Lattice parameter a and density of crystals of space group Fm-3m that contain magnesium

The lattice parameter a and density of 7 crystals of space group Fm-3m that contain magnesium were calculated with LDA in VASP, and the results are collected in the following table. Note that the column for the mean atomic mass comes from the formula alone and not from the calculations.

| crystal | a (Å) | mean atomic mass (u) | density (g/cm³) |
|---|---|---|---|
| MgSc3 | 7.0736 | 40 | 2.987 |
| Mg | 6.8052 | 24 | 1.537 |
| Li3Mg | 6.7024 | 11 | 0.995 |
| LiMg3 | 6.8657 | 20 | 1.639 |
| La3Mg | 7.8384 | 110 | 6.083 |
| YMg3 | 7.1351 | 40 | 2.959 |
| MgCd3 | 6.8086 | 90 | 7.607 |

There is a general tendency for the mean atomic mass to be higher in crystals whose lattice parameter a is larger, even if not every pair follows it. A case that runs against it is MgSc3, whose lattice parameter a of 7.0736 Å exceeds the 6.8086 Å of MgCd3, while its mean atomic mass of 40 u is lower than the value for MgCd3, 90 u.

The lattice parameter a ranges from 6.7024 Å for Li3Mg up to 7.8384 Å for La3Mg. A similar lattice parameter a does not guarantee a similar mean atomic mass. For Mg and MgCd3 the lattice parameter a is 6.8052 Å and 6.8086 Å, but the mean atomic mass is 24 u and 90 u.